### Calculated surface energy and mean nearest-neighbour distance across films that contain barium

The values of surface energy and mean nearest-neighbour distance in the table come from PBE calculations in SIESTA on 10 films that contain barium.

| crystal | crystal structure | film | surface energy (J/m²) | mean nearest-neighbour distance (Å) |
|---|---|---|---|---|
| Ba2LaTaO6(010) | C2/m | 9.1 Å | 1.20 | 2.17 |
| BaGaCu2(11-20) | R-3m | 6.5 Å | 0.91 | 2.69 |
| BaNi2P2(101) | I4/mmm | 3.8 Å | 0.88 | 2.37 |
| BaTa2O6(100) | Pbam | 6.1 Å | 0.84 | 2.00 |
| BaNi2As2(100) | I4/mmm | 8.2 Å | 0.79 | 2.54 |
| BaNiCuAs2(100) | I-4m2 | 4.2 Å | 0.77 | 2.50 |
| BaZn2As2(101) | I4/mmm | 11.7 Å | 0.64 | 2.71 |
| Ba4Sr(100) | I4/m | 5.4 Å | 0.61 | 4.12 |
| BaCd2As2(10-11) | P-3m1 | 7.1 Å | 0.37 | 2.82 |
| BaCl2(010) | Pnma | 7.1 Å | 0.36 | 3.03 |

A larger mean nearest-neighbour distance tends to go with a lower surface energy in this set. BaGaCu2(11-20) and BaTa2O6(100) run against this tendency: BaGaCu2(11-20) has the larger mean nearest-neighbour distance of the two (2.69 Å against 2.00 Å), yet its surface energy, 0.91 J/m², is higher than that of BaTa2O6(100), 0.84 J/m². Of all entries, Ba2LaTaO6(010) has the highest surface energy, at 1.20 J/m², and BaCl2(010) has the lowest, at 0.36 J/m².